This table contains 13 crystals of space group P4/nmm together with their maximum zone-centre phonon frequency without LO shift, density of states near the Fermi level and mean nearest-neighbour distance, each calculated with PBEsol as implemented in the unnamed plane-wave code.

\begin{tabular}{lrrr}
\hline
crystal & max. phonon at Γ, no LO shift (cm⁻¹) & DOS within 0.2 eV of the Fermi level (states/eV per atom) & mean nearest-neighbour distance (Å) \\
\hline
AlNiBN & 1374.2 & 0.17 & 1.6761 \\
TiSiN2 & 758.5 & 0.38 & 1.8868 \\
VPdSi & 481.2 & 0.96 & 2.5034 \\
LaCrPO & 453.0 & 0.37 & 2.3279 \\
LiFeP & 423.7 & 0.52 & 2.3246 \\
YAlPt2P & 370.8 & 0.67 & 2.5620 \\
LiSnP & 344.6 & 0.42 & 2.4727 \\
Cu2Ag & 236.8 & 0.31 & 2.4774 \\
CaCu2Sn2 & 219.8 & 0.40 & 2.7115 \\
ThCu2Pb2 & 219.3 & 0.33 & 2.7286 \\
YInPt2Sb & 210.0 & 0.61 & 2.7351 \\
CaHgBiF & 203.4 & 0.19 & 2.7113 \\
AgPt & 189.4 & 0.87 & 2.7715 \\
\hline
\end{tabular}

A larger mean nearest-neighbour distance is mostly accompanied by a lower maximum zone-centre phonon frequency without LO shift in this table. An exception is VPdSi: its mean nearest-neighbour distance is larger than that of LiFeP (2.5034 Å against 2.3246 Å), yet its maximum zone-centre phonon frequency without LO shift is higher (481.2 cm⁻¹ against 423.7 cm⁻¹).